Results for crystals that contain aluminium: longitudinal speed of sound, bulk modulus and density

Below are the longitudinal speed of sound, bulk modulus and density of 7 crystals that contain aluminium. They were calculated with UPET, using PET-OMat-S.

```
crystal             longitudinal speed of sound (km/s)  bulk modulus (GPa)  density (g/cm³)
Al3InBi3As (Cm)                                  3.496                42.1              5.8
Al2CoNi (P2/m)                                   6.529               164.2              6.0
AlGa6InSb8 (F-43m)                               3.845                41.0              5.2
Y2AlGaP4 (Cm)                                    4.268                43.1              3.2
Al6NiPt3Ru2 (Cm)                                 5.227               185.0             10.1
YZn4Al8 (I4/mmm)                                 4.681                73.0              4.2
AlNi6Au (P4/mmm)                                 5.252               183.2             10.0
```

Crystals with a higher longitudinal speed of sound mostly had a higher bulk modulus as well. Al2CoNi and Al6NiPt3Ru2 did not follow this tendency. Al2CoNi had the higher longitudinal speed of sound of the two (6.529 km/s against 5.227 km/s), but its bulk modulus of 164.2 GPa was lower than the 185.0 GPa of Al6NiPt3Ru2. The mean longitudinal speed of sound was 5.669 km/s for the 3 crystals that contain nickel, and 4.072 km/s for the rest.